Minimum direct gaps of crystals that contain fluorine

The minimum direct gaps tabulated here were calculated for 15 crystals that contain fluorine. The calculations used SCAN and were run in GPAW. Structural relaxation was carried out separately, with r2SCAN, before the present calculations were run. Mean atomic masses are included for reference. They are fixed by the composition and do not come from the calculations.

```json
[
  {"crystal": "BaZnAsF", "structure": "P4/nmm", "mean atomic mass (u)": 74, "minimum direct gap (eV)": 0.5},
  {"crystal": "BaCdAsF", "structure": "P4/nmm", "mean atomic mass (u)": 86, "minimum direct gap (eV)": 1.2},
  {"crystal": "FeSbO2F2", "structure": "C2/c", "mean atomic mass (u)": 41, "minimum direct gap (eV)": 1.2},
  {"crystal": "NaTl2RhF6", "structure": "Fm-3m", "mean atomic mass (u)": 65, "minimum direct gap (eV)": 2.4},
  {"crystal": "Rb2NaRhF6", "structure": "Fm-3m", "mean atomic mass (u)": 41, "minimum direct gap (eV)": 2.7},
  {"crystal": "NaSbF4", "structure": "R-3m", "mean atomic mass (u)": 37, "minimum direct gap (eV)": 4.1},
  {"crystal": "NaAsF4", "structure": "R-3m", "mean atomic mass (u)": 29, "minimum direct gap (eV)": 4.2},
  {"crystal": "NaBiF4", "structure": "R-3m", "mean atomic mass (u)": 51, "minimum direct gap (eV)": 4.8},
  {"crystal": "RbBiF4", "structure": "R-3m", "mean atomic mass (u)": 62, "minimum direct gap (eV)": 5.0},
  {"crystal": "BaTiF6", "structure": "R-3m", "mean atomic mass (u)": 37, "minimum direct gap (eV)": 5.2},
  {"crystal": "Na3GaF6", "structure": "Fm-3m", "mean atomic mass (u)": 25, "minimum direct gap (eV)": 6.4},
  {"crystal": "CaF2", "structure": "Pmc2_1", "mean atomic mass (u)": 26, "minimum direct gap (eV)": 7.3},
  {"crystal": "K2MgF4", "structure": "I4/mmm", "mean atomic mass (u)": 25, "minimum direct gap (eV)": 7.6},
  {"crystal": "CaF2", "structure": "fluorite", "mean atomic mass (u)": 26, "minimum direct gap (eV)": 8.2},
  {"crystal": "CaF2", "structure": "Pnma", "mean atomic mass (u)": 26, "minimum direct gap (eV)": 8.6}
]
```

In terms of minimum direct gap, CaF2 (Pnma) (8.6 eV) and BaZnAsF (0.5 eV) mark the two ends of the range. There is a general tendency for the minimum direct gap to be smaller where the mean atomic mass is higher, although the pattern is not strict. One departure from the trend involves RbBiF4 and NaSbF4. The mean atomic mass is 62 u for RbBiF4 and 37 u for NaSbF4, whereas the minimum direct gap is 5.0 eV and 4.1 eV respectively, so the minimum direct gap of RbBiF4 is larger despite its higher mean atomic mass.